### Computed maximum zone-centre phonon frequency without LO shift and minimum direct gap for a set of crystals of space group Pmm2 that contain phosphorus

This section collects the maximum zone-centre phonon frequency without LO shift and minimum direct gap of 12 crystals of space group Pmm2 that contain phosphorus. Every value was obtained from PBEsol calculations carried out in VASP.

| crystal | max. phonon at Γ, no LO shift (cm⁻¹) | minimum direct gap (eV) |
|---|---|---|
| GaInAsP | 318.5 | 0.3 |
| Ga4As3P | 347.6 | 0.7 |
| YAlAsP | 354.1 | 0.7 |
| Al4Bi2SbP | 360.8 | 0.2 |
| Ga5InP6 | 379.4 | 1.4 |
| Al2In4As3P3 | 392.4 | 0.6 |
| Al4Sb3P | 393.5 | 0.6 |
| AlGaSbP | 395.6 | 0.3 |
| Al4As3P | 412.6 | 1.3 |
| Al5GaP6 | 453.6 | 1.4 |
| Al3BAsP3 | 619.9 | 0.6 |
| Al2In2P3N | 643.6 | 0.2 |

The maximum zone-centre phonon frequency without LO shift ranges from 318.5 cm⁻¹ for GaInAsP to 643.6 cm⁻¹ for Al2In2P3N. Comparing the maximum zone-centre phonon frequency without LO shift with the minimum direct gap across the table reveals no clear trend. Comparing YAlAsP with Al4Bi2SbP is instructive here: their maximum zone-centre phonon frequency without LO shift differs only slightly, 354.1 cm⁻¹ against 360.8 cm⁻¹, while their minimum direct gap is clearly different, 0.7 eV against 0.2 eV.